We report the Young's modulus and minimum direct gap of 8 crystals that contain nickel. Each value was calculated with r2SCAN, as implemented in GPAW.

```
crystal	Young's modulus (GPa)	minimum direct gap (eV)
Li2NiH4 (I4/mmm)	41.50	1.1
ScNiBi (half-Heusler)	152.98	1.2
LuNiSb (half-Heusler)	169.75	1.3
YNiSb (half-Heusler)	152.70	1.3
ScNiP (half-Heusler)	196.73	1.4
HfNiSi (half-Heusler)	245.33	1.4
HfNiGe (half-Heusler)	233.97	1.6
TiNiGe (half-Heusler)	237.19	1.7
```

Where the minimum direct gap is larger, the Young's modulus is usually higher too. Compared with HfNiSi, HfNiGe has a larger minimum direct gap (1.6 eV against 1.4 eV) but a lower Young's modulus (233.97 GPa against 245.33 GPa), contrary to the trend. Of the crystals in the table, HfNiSi has the highest Young's modulus (245.33 GPa) and Li2NiH4 the lowest Young's modulus (41.50 GPa).